# Work function and density of states near the Fermi level computed for films with (111) faces

The following table reports the work function and density of states near the Fermi level of 13 films with (111) faces. All values were computed at the PBE level with SIESTA. These calculations were performed on structures relaxed earlier with PBEsol.

```
crystal	crystal structure	film	work function (eV)	DOS within 0.2 eV of the Fermi level (states/eV per atom)
Sc9InCd2(111)	–	8 Å, Cd at the surface	3.14	1.68
Sc3In(111)	–	8 Å, In at the surface	3.25	1.61
TaCo3(111)	Cu3Au type	8.3 Å	4.63	1.58
AuPd3(111)	Cu3Au type	6.8 Å	5.38	1.58
AuPd2(111)	–	13 Å, Au at the surface	5.28	1.31
VIr3(111)	Cu3Au type	6.6 Å	5.12	1.00
HfAl3(111)	Cu3Au type	7.0 Å	4.24	0.46
TiPd3(111)	Cu3Au type	6.7 Å	4.72	0.44
La3H4N2(111)	–	10 Å, N at the surface	3.79	0.34
NiSi2(111)	fluorite	12.5 Å	4.44	0.31
Au(111)	fcc	9.4 Å	5.02	0.29
La3H4I2(111)	–	10 Å, I at the surface	4.13	0.28
LaH2(111)	–	10 Å, H at the surface	2.36	0.20
```

We find no systematic dependence of the density of states near the Fermi level on the work function among these crystals. Although VIr3(111) and Au(111) have nearly the same work function (5.12 eV and 5.02 eV), their density of states near the Fermi level differs markedly (1.00 states/eV per atom and 0.29 states/eV per atom). The work function ranges from 2.36 eV for LaH2(111) to 5.38 eV for AuPd3(111).